Listed are 11 crystals that contain lithium with their minimum direct gap and volume per atom, all calculated with PBE as implemented in GPAW 26.7.0.

| crystal | structure | minimum direct gap (eV) | volume per atom (Å³) |
|---|---|---|---|
| LiIn2AgTe4 | I-4 | 0.77 | 34.368 |
| Ba2NaLiP2 | P-62m | 0.81 | 27.543 |
| NaLiTaNbS6 | R3 | 0.98 | 20.791 |
| NaLi4Ag3S4 | P-43m | 1.05 | 18.523 |
| Li4SiGeTe6 | Cm | 1.05 | 30.797 |
| Na3LiS4 | P-6m2 | 1.09 | 21.354 |
| LiAlSn2P4 | I-4 | 1.13 | 23.477 |
| LiInSe2 | Pna2_1 | 1.63 | 27.125 |
| Li4NCl | R-3m | 1.80 | 12.985 |
| LiCuHBr | R3m | 2.29 | 17.267 |
| Li3BrCl2 | P-6m2 | 4.63 | 18.689 |

The minimum direct gap tends to run against the volume per atom: a larger volume per atom usually comes with a smaller minimum direct gap. Compare LiInSe2 with NaLi4Ag3S4: the volume per atom is 27.125 Å³ against 18.523 Å³, while the minimum direct gap is 1.63 eV against 1.05 eV, so the minimum direct gap of LiInSe2 is larger despite its larger volume per atom. The comparison of LiAlSn2P4 with NaLiTaNbS6 gives one more exception. Although LiAlSn2P4 has the larger volume per atom of the two, 23.477 Å³ against 20.791 Å³, its minimum direct gap of 1.13 eV is larger than the 0.98 eV found for NaLiTaNbS6. NaLi4Ag3S4 and Li3BrCl2 have nearly the same volume per atom (18.523 Å³ and 18.689 Å³) but clearly different minimum direct gaps (1.05 eV and 4.63 eV).